### Calculated maximum shift of a host atom and defect formation energy of point defects in crystals that contain barium

The table below lists the calculated maximum shift of a host atom and defect formation energy of 9 point defects in crystals that contain barium. All values were obtained with PBEsol in VASP.

| crystal | crystal structure | defect | max. shift of a host atom (Å) | defect formation energy (eV) |
|---|---|---|---|---|
| Ba2SrTi3O9 | P4mm | Ti vacancy (site 3 of 3), cell of 29 atoms | 0.3 | 14.526 |
| BaB6 | R-3m | O interstitial, +3% biaxial strain in the (111) plane, cell of 29 atoms | 0.4 | -2.071 |
| BaBrF | P4/nmm | Br interstitial, cell of 25 atoms | 0.6 | 2.237 |
| Ba2TiTaO6 | P4/mmm | O interstitial, cell of 31 atoms | 1.0 | -0.788 |
| BaClF | P4/nmm | Ba interstitial, cell of 25 atoms | 2.0 | 5.638 |
| BaF2 | fluorite | Li interstitial, cell of 25 atoms | 0.4 | 1.937 |
| Ba3ZrSn2O9 | P4/mmm | Zr-on-Ba antisite (site 1 of 2), cell of 30 atoms | 1.2 | 1.913 |
| BaNa4S2Br2 | P4/mmm | O interstitial, cell of 37 atoms | 0.4 | -1.134 |
| BaNiSe2 | R-3m | Se vacancy, cell of 31 atoms | 0.4 | 1.301 |

Of all entries, the Ti vacancy in Ba2SrTi3O9 shows the smallest maximum shift of a host atom, 0.3 Å, and the Ba interstitial in BaClF the largest, 2.0 Å. In this table, the maximum shift of a host atom and the defect formation energy show no clear relation to each other.

The defects are neutral, and their energies refer to atoms exchanged with the pure elements.